Effective hole mass and volume per atom for a set of crystals of three elements

We calculated effective hole mass and volume per atom for 9 crystals of three elements. The method was PBEsol+D3, and the program was SIESTA 5.4.2. No calculation was needed for the mean atomic mass. The formula gives it.

| crystal | structure | hole mass (mₑ) | mean atomic mass (u) | volume per atom (Å³) |
|---|---|---|---|---|
| Ca4H3F5 | P-43m | 2.13 | 21.5 | 13.0 |
| MgZn3O4 | P3m1 | 0.67 | 35.6 | 11.7 |
| Al3AsP2 | Imm2 | 0.30 | 36.3 | 21.2 |
| ZnSnO3 | R32 | 1.61 | 46.4 | 11.4 |
| LiZnAs | half-Heusler | 0.13 | 49.1 | 16.5 |
| Al2InAs3 | P3m1 | 0.17 | 65.6 | 24.6 |
| Ba4As2O | I4/mmm | 0.26 | 102.2 | 31.7 |
| Cd4Te3S | Pmm2 | 0.17 | 108.1 | 30.8 |
| MgPb3I8 | P2/m | 1.04 | 138.4 | 38.5 |

Crystals with a higher mean atomic mass mostly have a larger volume per atom as well. The tendency does not hold for ZnSnO3 and Ca4H3F5. ZnSnO3 has a higher mean atomic mass (46.4 u vs. 21.5 u). Its volume per atom is nonetheless smaller (11.4 Å³ vs. 13.0 Å³). The volume per atom ranges from 11.4 Å³ for ZnSnO3 to 38.5 Å³ for MgPb3I8.